I calculated the mean nearest-neighbour distance, lattice parameter c and effective electron mass of 11 crystals of space group Cc that contain nitrogen with PBEsol in GPAW, and the results are in the table below.

| crystal | mean nearest-neighbour distance (Å) | c (Å) | electron mass (mₑ) |
|---|---|---|---|
| SiGeSnN4 | 1.807 | 5.963 | 0.22 |
| Si2PbN4 | 1.784 | 5.865 | 0.25 |
| Ge2PNO | 1.914 | 5.621 | 0.26 |
| Ge2SiN4 | 1.789 | 5.810 | 0.29 |
| Ge2N2O | 1.814 | 5.935 | 0.31 |
| HfSiGeN4 | 1.804 | 5.670 | 0.35 |
| Si2GeN4 | 1.759 | 5.705 | 0.49 |
| Si5GeN8 | 1.745 | 5.707 | 0.51 |
| HfGeN2O | 1.838 | 5.418 | 0.67 |
| GeCN2O | 1.505 | 4.467 | 0.76 |
| ZrSiN2O | 1.734 | 5.355 | 2.16 |

There is a general tendency for the lattice parameter c to fall as the effective electron mass rises, though not in every case. Si5GeN8 and Ge2PNO go against this. The effective electron mass of Si5GeN8 is larger (0.51 mₑ against 0.26 mₑ), but its lattice parameter c is larger than that of Ge2PNO (5.707 Å against 5.621 Å).

On average, the lattice parameter c is 5.359 Å for the 5 crystals that contain oxygen and 5.787 Å for the remaining ones. SiGeSnN4 has the largest lattice parameter c in the table, 5.963 Å, and GeCN2O the smallest, 4.467 Å.